Computed density and lattice parameter a of crystals of space group Pm-3m that contain cobalt

The table covers 9 crystals of space group Pm-3m that contain cobalt. Their density and lattice parameter a were not measured but calculated, using PBE as implemented in VASP 6.6.1. The mean atomic mass in the table was not a result of the calculations but followed from the formula.

```
crystal	mean atomic mass (u)	density (g/cm³)	a (Å)
Na3CoMo	44.77	1.969	5.7365
Mg5Co3	37.29	3.315	5.3069
Y3VCo	75.32	4.566	5.1544
Co3SbN	62.51	4.784	4.7693
CoNi3Si8	38.31	4.826	5.4086
RbCo3Ag	74.03	5.005	4.9708
Co4Ge	61.67	6.535	4.2787
Co4F	50.95	6.917	3.9401
GaCo3Pb	90.74	7.088	4.7372
```

The largest lattice parameter a in the table belonged to Na3CoMo (5.7365 Å), the smallest to Co4F (3.9401 Å). In most pairs of crystals, the one with the higher density had the smaller lattice parameter a. CoNi3Si8 and Y3VCo did not fit this. The density of CoNi3Si8 was higher (4.826 g/cm³ against 4.566 g/cm³), but its lattice parameter a, 5.4086 Å, was larger than the 5.1544 Å of Y3VCo.